Point defects in crystals that contain arsenic: calculated defect formation energy and maximum shift of a host atom

For 17 point defects in crystals that contain arsenic I calculated the defect formation energy and maximum shift of a host atom with PET-OMat-S, using UPET 0.3.1. The results are in the table.

| crystal | crystal structure | defect | defect formation energy (eV) | max. shift of a host atom (Å) |
|---|---|---|---|---|
| B2AsN | P-4m2 | B vacancy, cell of 31 atoms | -1.63 | 0.38 |
| In4SbAsP2 | R3m | P vacancy (site 1 of 2), cell of 31 atoms | 1.74 | 1.01 |
| B5AsP2N2 | Cm | B vacancy (site 2 of 5), cell of 39 atoms | 0.74 | 0.24 |
| Ga3InAsP3 | P3m1 | As-on-Ga antisite (next to 3 As and 1 P), cell of 32 atoms | 1.89 | 0.12 |
| Ga2SbAs | P3m1 | Ga interstitial, cell of 37 atoms | 1.17 | 0.14 |
| Al3GaAs3P | Pm | Al-on-P antisite, cell of 32 atoms | 3.47 | 0.17 |
| Al4GaInAs6 | C222 | In interstitial, cell of 25 atoms | 2.68 | 2.40 |
| Ga3AsP2 | P-4m2 | As vacancy, cell of 23 atoms | 2.73 | 0.62 |
| AlIn2Sb2As | P3m1 | H interstitial, +2% biaxial strain in the (0001) plane, cell of 25 atoms | 0.84 | 0.50 |
| Al5SbAs2P2 | Imm2 | Sb interstitial, cell of 31 atoms | 3.55 | 1.22 |
| Nb2AsP | Imm2 | Cu interstitial, cell of 37 atoms | 1.87 | 0.26 |
| ZnSnAs2 | P3m1 | Zn vacancy, cell of 35 atoms | 2.07 | 0.20 |
| AlIn2SbAs2 | Imm2 | As-on-Sb antisite, cell of 30 atoms | -0.46 | 0.15 |
| Ti4As3 | I-43d | Ti interstitial, cell of 29 atoms | 4.78 | 0.32 |
| Al8As5P3 | R3m | Al vacancy (site 3 of 8), cell of 47 atoms | 4.88 | 0.12 |
| In3SbAs2 | P3m1 | In-on-Sb antisite, cell of 24 atoms | 1.12 | 0.07 |
| SrNiAgAs2 | I-4m2 | As-on-Ag antisite, +2% biaxial strain in the (001) plane, cell of 25 atoms | 0.79 | 0.43 |

The In interstitial in Al4GaInAs6 had the largest maximum shift of a host atom in the table (2.40 Å), and the In-on-Sb antisite in In3SbAs2 had the smallest maximum shift of a host atom (0.07 Å). Across these crystals, knowing the defect formation energy told little about the maximum shift of a host atom. A close pair in defect formation energy was the In interstitial in Al4GaInAs6 and the As vacancy in Ga3AsP2, at 2.68 eV and 2.73 eV. Their maximum shift of a host atom was not close at all: 2.40 Å and 0.62 Å.

The defects were neutral, and their energies were for atoms exchanged with the pure elements.